## Computed density, mean nearest-neighbour distance and band gap for a set of crystals that contain caesium

The table below summarises the density, mean nearest-neighbour distance and band gap of 12 crystals that contain caesium. All values were obtained from MS2 calculations performed in VASP 6.6.1.

| crystal | structure | density (g/cm³) | mean nearest-neighbour distance (Å) | band gap (eV) |
|---|---|---|---|---|
| CsCdF3 | cubic perovskite | 5.5 | 2.43 | 3.6 |
| Cs2PtSi2 | P-3m1 | 3.9 | 2.77 | 0.5 |
| CsGeCl3 | cubic perovskite | 3.5 | 2.85 | 1.0 |
| Cs2SnSe3 | C2/m | 4.2 | 2.89 | 2.3 |
| CsCdBr3 | cubic perovskite | 4.7 | 3.00 | 1.2 |
| CsSnBrCl2 | P4/mmm | 3.7 | 3.04 | 0.6 |
| CsPbCl3 | cubic perovskite | 4.1 | 3.07 | 2.2 |
| CsPbI3 | Cmcm | 5.2 | 3.36 | 2.5 |
| CsK3Au4 | Im-3m | 6.6 | 3.49 | 0.0 |
| CsKAu2 | P4/mmm | 6.8 | 3.56 | 0.0 |
| Cs3KAu4 | Im-3m | 6.9 | 3.63 | 0.3 |
| CsAu | CsCl type | 7.1 | 3.69 | 1.0 |

Across the table, the mean nearest-neighbour distance spans from 2.43 Å in CsCdF3 up to 3.69 Å in CsAu. A larger mean nearest-neighbour distance is, for the most part, accompanied by a higher density. CsSnBrCl2 and CsCdF3 run counter to this tendency. The mean nearest-neighbour distance of CsSnBrCl2 (3.04 Å) exceeds that of CsCdF3 (2.43 Å), whereas the density of CsSnBrCl2 (3.7 g/cm³) is lower than that of CsCdF3 (5.5 g/cm³).